The maximum zone-centre phonon frequency without LO shift, minimum optical phonon frequency and effective hole mass of 9 crystals that contain germanium were calculated with rev-vdW-DF2 in VASP 6.6.1, and the results are collected in the following table.

| crystal | structure | max. phonon at Γ, no LO shift (cm⁻¹) | min. optical phonon at Γ (cm⁻¹) | hole mass (mₑ) |
|---|---|---|---|---|
| Ge2O3 | Cmcm | 651 | -45.3 | 1.701 |
| Ge2TeSe | P2_1/m | 176 | 20.3 | 0.301 |
| MgGeO2 | P4/nmm | 728 | -169.7 | 1.153 |
| Ge3I4Br2 | P-3m1 | 189 | 15.1 | 1.412 |
| Lu2Ge2O5 | P-3m1 | 487 | -179.8 | 1.820 |
| GeSnS2 | Pmc2_1 | 302 | 41.0 | 0.782 |
| Ge4TeSe3 | Pm | 208 | 19.9 | 0.342 |
| GeSnPCl | Pmn2_1 | 330 | -37.3 | 0.461 |
| GeSnTeS | R3m | 195 | 65.0 | 0.146 |

The effective hole mass is largest for Lu2Ge2O5, at 1.820 mₑ, and smallest for GeSnTeS, at 0.146 mₑ. Broadly speaking, the crystals with a larger effective hole mass are those with a lower minimum optical phonon frequency, though the link is a tendency rather than a rule.

A case that runs against it is GeSnS2, whose effective hole mass of 0.782 mₑ exceeds the 0.342 mₑ of Ge4TeSe3, while its minimum optical phonon frequency of 41.0 cm⁻¹ is higher than the value for Ge4TeSe3, 19.9 cm⁻¹. The 3 crystals that contain oxygen have a mean effective hole mass of 1.558 mₑ, while the others average 0.574 mₑ.

Before reading the table further, recall the convention used for phonon frequencies. A negative value stands for an imaginary frequency, so any crystal showing one cannot be stable in the structure that was computed.